I calculated the density, volume per atom and shortest interatomic distance of 6 crystals of two elements with PBE, using the unnamed code, and put the results in the table below. The mean atomic mass column comes straight from the chemical formula, not from the calculations.

| crystal | structure | density (g/cm³) | volume per atom (Å³) | shortest distance (Å) | mean atomic mass (u) |
|---|---|---|---|---|---|
| BaS | rock salt | 4.2 | 33.21 | 3.21 | 85 |
| NbAs | CsCl type | 8.4 | 16.66 | 2.79 | 84 |
| CrGe | rock salt | 6.6 | 15.77 | 2.51 | 62 |
| KBr | rock salt | 2.6 | 37.69 | 3.35 | 60 |
| Be3As2 | P-3m1 | 4.3 | 13.72 | 2.27 | 35 |
| NaCl | zinc blende | 1.6 | 30.57 | 2.71 | 29 |

I see a tendency for a larger volume per atom to come with a larger shortest interatomic distance, with a few entries that don't follow it. It doesn't hold for every pair. For NaCl I get a volume per atom of 30.57 Å³ and a shortest interatomic distance of 2.71 Å, for NbAs a volume per atom of 16.66 Å³ and a shortest interatomic distance of 2.79 Å, so NaCl has the larger volume per atom but its shortest interatomic distance is smaller. The volume per atom ranges from 13.72 Å³ for Be3As2 up to 37.69 Å³ for KBr.